For 8 crystals that contain silicon, Fermi velocity and density of states near the Fermi level were computed with Elk 10.4.9 at the PBE level and are collected below. Crystal structures were relaxed beforehand with r2SCAN. Mean atomic masses follow directly from the chemical formulae and were not computed.

\begin{tabular}{lrrrr}
\hline
crystal & structure & mean Fermi velocity (×10⁵ m/s) & DOS within 0.2 eV of the Fermi level (states/eV per atom) & mean atomic mass (u) \\
\hline
Ta2SiGe & Immm & 6.782 & 0.465 & 115.65 \\
BaSi2 & P6/mmm & 5.591 & 0.611 & 64.50 \\
W2SiC & R-3m & 5.015 & 0.556 & 101.94 \\
SiGeSn2 & R3m & 4.881 & 0.174 & 84.53 \\
ZrSi2 & I4/mmm & 4.661 & 0.783 & 49.13 \\
ZrSi2 & fluorite & 4.636 & 0.928 & 49.13 \\
TaWSi2 & R-3m & 4.606 & 0.739 & 105.24 \\
TaMoSi2 & R-3m & 3.713 & 0.898 & 83.27 \\
\hline
\end{tabular}

In general, density of states near the Fermi level falls as Fermi velocity rises in this set. An exception is BaSi2, whose Fermi velocity of 5.591 ×10⁵ m/s exceeds that of SiGeSn2 (4.881 ×10⁵ m/s), yet whose density of states near the Fermi level (0.611 states/eV per atom) is higher than that of SiGeSn2 (0.174 states/eV per atom).